The table lists the band gap and effective electron mass of 16 crystals of space group C2, calculated with PBE in VASP 6.6.1.

| crystal | band gap (eV) | electron mass (mₑ) |
|---|---|---|
| Lu2TaNbO8 | 3.630 | 3.26 |
| K2Hg3Ge2Se8 | 1.016 | 0.31 |
| Mg2Ge2As3P | 0.782 | 0.08 |
| Si2SnCO8 | 2.925 | 0.67 |
| Li6TaNbO16 | 2.331 | 0.94 |
| AlGa2P3O12 | 4.645 | 0.58 |
| Rb3NaH4 | 2.845 | 0.52 |
| Cu6TeSCl2 | 0.679 | 0.20 |
| SiGe7Sn2C10 | 1.422 | 0.35 |
| Mg2SiSnP4 | 1.624 | 0.37 |
| Mg3Zn2CdHg2Te8 | 0.915 | 0.09 |
| Lu2Y2S5O | 2.358 | 0.88 |
| YSc3AlGaN6 | 1.001 | 0.41 |
| Si3Ge2O10 | 4.399 | 0.68 |
| Li4AlGa3O8 | 3.452 | 0.43 |
| BiSbTe3 | 0.343 | 0.29 |

At 3.26 mₑ, the effective electron mass of Lu2TaNbO8 is the largest in the set. Mg2Ge2As3P has the smallest, 0.08 mₑ. In general, where the effective electron mass is larger, the band gap is larger too. Li6TaNbO16 and AlGa2P3O12 go the other way. Li6TaNbO16 has the larger effective electron mass, 0.94 mₑ against 0.58 mₑ, and still its band gap is smaller, 2.331 eV against 4.645 eV. Splitting the table, the 7 crystals that contain oxygen give a mean effective electron mass of 1.06 mₑ, the remaining ones 0.29 mₑ.